Calculations with PBE in SIESTA give the volume per atom and minimum direct gap of the 8 crystals of space group R3m listed in the table below. The mean atomic mass needs no calculation of this kind, since the formula determines it.

| crystal | volume per atom (Å³) | minimum direct gap (eV) | mean atomic mass (u) |
|---|---|---|---|
| ScZnGaO4 | 11.73 | 2.366 | 35 |
| Mg3GaInO6 | 12.41 | 2.047 | 32 |
| Zn4CdS5 | 21.02 | 1.723 | 53 |
| NaCuBrCl | 21.87 | 1.516 | 50 |
| MgZn4O5 | 12.43 | 1.107 | 37 |
| InBN2 | 10.91 | 0.807 | 38 |
| Al3BAs4 | 21.45 | 0.391 | 49 |
| Zn3HgTe4 | 32.40 | 0.278 | 113 |

A larger volume per atom mostly goes together with a higher mean atomic mass in this table, although some crystals depart from this. Exceptions exist, and Mg3GaInO6 and InBN2 provide one. Although Mg3GaInO6 has the larger volume per atom of the two, 12.41 Å³ against 10.91 Å³, its mean atomic mass of 32 u is lower than that of InBN2, 38 u.